Density and mean nearest-neighbour distance of crystals of space group P4mm

For 18 crystals of space group P4mm, the density and mean nearest-neighbour distance were calculated with MACE-MPA-0 using MACE and are given below. The column of mean atomic mass is taken from the formulae and does not depend on the calculations.

| crystal | density (g/cm³) | mean nearest-neighbour distance (Å) | mean atomic mass (u) |
|---|---|---|---|
| ZrTiGe2O6 | 4.649 | 2.006 | 38.03 |
| Ti2Al3Co | 4.403 | 2.625 | 39.27 |
| TiNbCN | 6.559 | 2.131 | 41.70 |
| RbNbO3 | 4.177 | 2.132 | 45.27 |
| KTaAlBiO6 | 7.460 | 2.081 | 55.20 |
| NaBiO2 | 6.588 | 2.257 | 65.99 |
| Fe6Co6NiPt | 9.367 | 2.466 | 67.32 |
| ZrRuPb2O6 | 8.287 | 2.137 | 70.27 |
| Ta3SbS10 | 3.022 | 2.335 | 70.37 |
| Ti2Ga2GeSn | 6.557 | 2.652 | 71.09 |
| NaGaTeSe | 5.127 | 3.036 | 74.82 |
| Al2CuPt | 8.923 | 2.562 | 78.15 |
| BaHfS3 | 5.492 | 2.700 | 82.40 |
| HfPbO3 | 9.877 | 2.159 | 86.74 |
| FeNi4Pd2Pt | 11.228 | 2.553 | 87.32 |
| In4Ni3Sn | 8.334 | 2.792 | 94.26 |
| MnCoPtRu | 12.496 | 2.589 | 102.51 |
| LaScPd2Sb4 | 7.653 | 2.936 | 110.47 |

As a rule, crystals whose mean atomic mass is higher also have a larger mean nearest-neighbour distance. The tendency is not followed by HfPbO3 and Ti2Al3Co. Although the mean atomic mass of HfPbO3 is higher (86.74 u against 39.27 u), its mean nearest-neighbour distance is smaller than that of Ti2Al3Co (2.159 Å against 2.625 Å). A similar exception is presented by MnCoPtRu in comparison with NaGaTeSe. Although a higher mean atomic mass is computed for MnCoPtRu (102.51 u, against 74.82 u for NaGaTeSe), a mean nearest-neighbour distance of 2.589 Å is obtained, which is smaller than the value of 3.036 Å for NaGaTeSe. Values of mean nearest-neighbour distance extend from 2.006 Å, calculated for ZrTiGe2O6, up to 3.036 Å, calculated for NaGaTeSe.